Mean nearest-neighbour distance and density of states near the Fermi level of crystals of space group P4/mmm, a worked exercise

The table below lists the mean nearest-neighbour distance and density of states near the Fermi level of 11 crystals of space group P4/mmm, all calculated with PBEsol in VASP.

<table>
<tr><th>crystal</th><th>mean nearest-neighbour distance (Å)</th><th>DOS within 0.2 eV of the Fermi level (states/eV per atom)</th></tr>
<tr><td>La2TiCoO6</td><td>2.0499</td><td>0.165</td></tr>
<tr><td>Sr5AlCd4</td><td>3.4200</td><td>0.666</td></tr>
<tr><td>TiW3</td><td>2.7195</td><td>0.682</td></tr>
<tr><td>HfAl</td><td>2.9477</td><td>0.722</td></tr>
<tr><td>InAg6Si</td><td>2.8337</td><td>0.272</td></tr>
<tr><td>K2ZrMoO6</td><td>2.1321</td><td>0.108</td></tr>
<tr><td>Cs2GaTlCl6</td><td>2.7865</td><td>0.183</td></tr>
<tr><td>ScPtSn2</td><td>2.9894</td><td>0.485</td></tr>
<tr><td>ZnPbBi2</td><td>3.1974</td><td>0.504</td></tr>
<tr><td>Al2PN</td><td>2.3028</td><td>0.135</td></tr>
<tr><td>CdHgO2</td><td>2.3860</td><td>0.171</td></tr>
</table>

As a general tendency, where the density of states near the Fermi level is higher, the mean nearest-neighbour distance is larger too. Compare TiW3 with ScPtSn2: TiW3 has the higher density of states near the Fermi level, 0.682 states/eV per atom as against 0.485 states/eV per atom, and yet its mean nearest-neighbour distance (2.7195 Å) is smaller than that of ScPtSn2 (2.9894 Å).

Likewise, HfAl has a higher density of states near the Fermi level than Sr5AlCd4 (0.722 states/eV per atom and 0.666 states/eV per atom respectively), while its mean nearest-neighbour distance is smaller (2.9477 Å and 3.4200 Å). No crystal in the table exceeds the mean nearest-neighbour distance of Sr5AlCd4, which is 3.4200 Å, and none falls below that of La2TiCoO6, which is 2.0499 Å. It should be borne in mind that such calculations cannot tell us whether every one of these crystals can be made. Some exist only on paper.